Table of density of states near the Fermi level and formation energy for crystals of three elements

14 crystals of three elements. Columns: density of states near the Fermi level and formation energy. Values calculated with r2SCAN, run in GPAW. Mean atomic mass is not a calculated result. It follows from the formula.

| crystal | structure | mean atomic mass (u) | DOS within 0.2 eV of the Fermi level (states/eV per atom) | formation energy (eV/atom) |
|---|---|---|---|---|
| ZrMoSi | P-62m | 72 | 1.02 | -0.68 |
| W2SiGe | Cmmm | 117 | 0.62 | 0.40 |
| Ca2LiGe | F-43m | 40 | 0.61 | -0.16 |
| NbPt6Mo | P-6m2 | 170 | 0.54 | -0.47 |
| Ni2MoSi3 | R3m | 50 | 0.45 | -0.22 |
| Pt2IN | P-4m2 | 133 | 0.43 | 0.64 |
| TaW3Mo2 | Amm2 | 154 | 0.40 | -0.07 |
| InCu2Ag | Pm | 87 | 0.31 | 0.02 |
| Al3Cu2Ag | Fmm2 | 53 | 0.29 | -0.07 |
| LaCu3Pt2 | P6/mmm | 120 | 0.27 | -0.57 |
| Hf2InC | P6_3/mmc | 121 | 0.24 | -0.85 |
| LuB2C2 | P4/mbm | 44 | 0.16 | -0.52 |
| NiIrSi2 | Pmn2_1 | 77 | 0.15 | -0.63 |
| Si4GeSn3 | Cmm2 | 68 | 0.02 | 0.14 |

Pt2IN has the highest formation energy in the table, 0.64 eV/atom. Hf2InC has the lowest, -0.85 eV/atom. Density of states near the Fermi level versus formation energy: no discernible pattern. 3 crystals contain germanium. Their mean formation energy is 0.13 eV/atom, against -0.31 eV/atom for the rest.